Table of change in volume per atom and density of states near the Fermi level: point defects in crystals that contain ruthenium

Calculated with r2SCAN in VASP, the change in volume per atom and density of states near the Fermi level of 15 point defects in crystals that contain ruthenium are collected in the table below.

```json
[
  {"crystal": "SrRuO3", "crystal structure": "I4/mcm", "defect": "4.17% N", "change in volume (%)": 0.019, "DOS within 0.4 eV of the Fermi level (states/eV per atom)": 0.3},
  {"crystal": "Al3Ru2", "crystal structure": "I4/mmm", "defect": "Zn-doped, cell of 25 atoms", "change in volume (%)": 0.109, "DOS within 0.4 eV of the Fermi level (states/eV per atom)": 0.3},
  {"crystal": "RuWO4", "crystal structure": "Cmmm", "defect": "6.25% P", "change in volume (%)": 4.465, "DOS within 0.4 eV of the Fermi level (states/eV per atom)": 0.3},
  {"crystal": "Al2CoRu", "crystal structure": "R-3m", "defect": "Zn-doped, cell of 32 atoms", "change in volume (%)": 1.211, "DOS within 0.4 eV of the Fermi level (states/eV per atom)": 0.4},
  {"crystal": "Ti5Al10Ru", "crystal structure": "P4mm", "defect": "10% Hf", "change in volume (%)": 1.018, "DOS within 0.4 eV of the Fermi level (states/eV per atom)": 0.5},
  {"crystal": "HfIrRu2O8", "crystal structure": "Immm", "defect": "As-doped, cell of 24 atoms", "change in volume (%)": 6.102, "DOS within 0.4 eV of the Fermi level (states/eV per atom)": 0.5},
  {"crystal": "ZrRuP", "crystal structure": "Pnma", "defect": "12.5% As", "change in volume (%)": 1.022, "DOS within 0.4 eV of the Fermi level (states/eV per atom)": 0.5},
  {"crystal": "YRu3B2", "crystal structure": "P6/mmm", "defect": "25% C", "change in volume (%)": -1.157, "DOS within 0.4 eV of the Fermi level (states/eV per atom)": 0.6},
  {"crystal": "RuO2", "crystal structure": "rutile", "defect": "12.5% Zr", "change in volume (%)": 3.075, "DOS within 0.4 eV of the Fermi level (states/eV per atom)": 0.6},
  {"crystal": "RuBiO3", "crystal structure": "R3c", "defect": "Pb-doped, cell of 30 atoms", "change in volume (%)": 1.186, "DOS within 0.4 eV of the Fermi level (states/eV per atom)": 0.7},
  {"crystal": "Ru6WMo", "crystal structure": "P-6m2", "defect": "5.56% Ag", "change in volume (%)": 0.765, "DOS within 0.4 eV of the Fermi level (states/eV per atom)": 0.9},
  {"crystal": "Ta2NbRu3", "crystal structure": "P4/mmm", "defect": "Mn-doped, cell of 24 atoms", "change in volume (%)": -1.772, "DOS within 0.4 eV of the Fermi level (states/eV per atom)": 0.9},
  {"crystal": "TaRu", "crystal structure": "R-3m", "defect": "Sc-doped, cell of 32 atoms", "change in volume (%)": 0.548, "DOS within 0.4 eV of the Fermi level (states/eV per atom)": 0.9},
  {"crystal": "TaNbCo3Ru3", "crystal structure": "P-4m2", "defect": "16.7% Ir", "change in volume (%)": 0.268, "DOS within 0.4 eV of the Fermi level (states/eV per atom)": 1.0},
  {"crystal": "PtRu2", "crystal structure": "R32", "defect": "Au-doped, cell of 24 atoms", "change in volume (%)": 1.278, "DOS within 0.4 eV of the Fermi level (states/eV per atom)": 1.1}
]
```

The largest change in volume per atom in the table belongs to As-doped HfIrRu2O8, at 6.102 %, and the smallest to Mn-doped Ta2NbRu3, at -1.772 %. The density of states near the Fermi level and the change in volume per atom vary here without an evident connection. The 5 crystals that contain oxygen have a mean change in volume per atom of 2.969 %, the others one of 0.329 %.